### Calculated density of states near the Fermi level, work function and maximum atomic spin moment of films that contain nickel

Listed are 10 films that contain nickel with their density of states near the Fermi level, work function and maximum atomic spin moment, as calculated with r2SCAN in VASP. The crystal structures were relaxed beforehand with PBEsol.

| crystal | crystal structure | film | DOS within 0.2 eV of the Fermi level (states/eV per atom) | work function (eV) | max. spin moment of an atom (μB) |
|---|---|---|---|---|---|
| Fe2Ni5(100) | C2/m | 10.0 Å | 0.9 | 4.6 | 3.01 |
| CoNiPd2(110) | Pmmm | 4.3 Å | 1.1 | 5.0 | 2.15 |
| Ni2PdPt(001) | – | 9 Å, Pt at the surface | 0.8 | 5.3 | 0.99 |
| Fe4Ni(110) | I4/m | 4.4 Å | 1.0 | 4.0 | 3.11 |
| FeNi3(100) | Pmmn | 6.0 Å | 0.9 | 5.1 | 3.16 |
| CoNi4(001) | C2/m | 5.2 Å | 1.2 | 4.6 | 1.91 |
| CoNi6(100) | C2/m | 5.0 Å | 1.2 | 4.6 | 1.92 |
| FeNi4(100) | – | 7 Å, Ni at the surface | 1.1 | 4.7 | 3.02 |
| NiCu(001) | – | 8 Å, Cu at the surface | 1.0 | 4.3 | 0.52 |
| Fe3Ni5Ru2(110) | – | 9 Å, Ru at the surface | 0.7 | 4.8 | 2.97 |

Across the table, density of states near the Fermi level does not follow maximum atomic spin moment in any evident way. The largest maximum atomic spin moment, 3.16 μB, belongs to FeNi3(100), the smallest, 0.52 μB, to NiCu(001).